### Minimum direct gap and lattice parameter a of crystals of space group R-3c that contain oxygen: calculated values

Using SIESTA and optB88-vdW, we determined the minimum direct gap and lattice parameter a of 7 crystals of space group R-3c that contain oxygen. The table summarizes these results. The mean atomic mass in the table was obtained directly from the formula and not from the calculations.

| crystal | minimum direct gap (eV) | mean atomic mass (u) | a (Å) |
|---|---|---|---|
| LaAlO3 | 4.0 | 43 | 5.415 |
| YAlO3 | 5.1 | 33 | 5.313 |
| CdCO3 | 3.7 | 34 | 5.025 |
| CaCO3 | 5.0 | 20 | 5.024 |
| Al2O3 | 5.8 | 20 | 4.836 |
| ZnCO3 | 4.7 | 25 | 4.717 |
| MgCO3 | 5.5 | 17 | 4.688 |

A higher mean atomic mass was, as a rule, accompanied by a larger lattice parameter a. One deviation concerned ZnCO3 and CaCO3. Although ZnCO3 had the higher mean atomic mass, with 25 u against 20 u, its lattice parameter a (4.717 Å) was smaller than that of CaCO3 (5.024 Å).